Using the unnamed code at the r2SCAN+D3(BJ)-ATM level, the distance to the site's neighbours and maximum gap near the Fermi level were computed for 20 point defects in crystals that contain germanium, and the table below reports them.

```
crystal      crystal structure                      defect  mean distance to neighbours (Å)  max. gap near the Fermi level (eV)
Sc2GeTe2Se2               Imm2  In-doped, cell of 35 atoms                           2.9271                               0.231
ZrGeTe4                 Cmc2_1  Sb-doped, cell of 36 atoms                           2.9199                               0.390
Mg2Ge             antifluorite  Ca-doped, cell of 24 atoms                           2.8286                               0.561
CdCu2GeS4               Pmn2_1  Br-doped, cell of 32 atoms                           2.6501                               0.237
Li2CdGeSe4               I-42m  In-doped, cell of 40 atoms                           2.6367                               1.656
Ga4GeSb2Se               I-42m  Sn-doped, cell of 40 atoms                           2.5781                               0.293
Ge                     diamond  Mo-doped, cell of 54 atoms                           2.4865                               0.370
GeBiTe3                  P-31m  Se-doped, cell of 30 atoms                           2.3742                               0.724
Si5GeC4                    I-4  Sn-doped, cell of 40 atoms                           2.1611                               1.205
ZnCu2GeS4               Pmn2_1  Si-doped, cell of 32 atoms                           2.1489                               1.111
Ge2SnO6                     C2  Bi-doped, cell of 36 atoms                           2.1085                               1.622
La2MgGeO6                  R-3  In-doped, cell of 40 atoms                           2.0920                               4.815
ZrGeO4                  P4/nbm  In-doped, cell of 24 atoms                           2.0436                               4.066
SiGe5N8                     Pm  In-doped, cell of 28 atoms                           2.0354                               2.794
GeC                       P3m1   N-doped, cell of 40 atoms                           2.0148                               1.387
Sc2Ge2O7                  C2/m  In-doped, cell of 33 atoms                           2.0073                               3.484
GeSnO4                    Cmmm   V-doped, cell of 24 atoms                           1.9428                               1.238
ZnGeO3                     R3c  Ga-doped, cell of 40 atoms                           1.9380                               2.186
Si3GeO8                   Cmmm   N-doped, cell of 48 atoms                           1.8414                               3.292
In2Ge2O7                  C2/m  Si-doped, cell of 33 atoms                           1.6341                               2.959
```

The two properties tend to move in opposite directions: where the distance to the site's neighbours is larger, the maximum gap near the Fermi level is usually smaller. A counterexample appears with In-doped La2MgGeO6 and Ga-doped ZnGeO3: with 2.0920 Å against 1.9380 Å, In-doped La2MgGeO6 has the larger distance to the site's neighbours, and still its maximum gap near the Fermi level is larger, at 4.815 eV compared with 2.186 eV. Of the crystals in the table, In-doped Sc2GeTe2Se2 has the largest distance to the site's neighbours, at 2.9271 Å, and Si-doped In2Ge2O7 the smallest distance to the site's neighbours, at 1.6341 Å.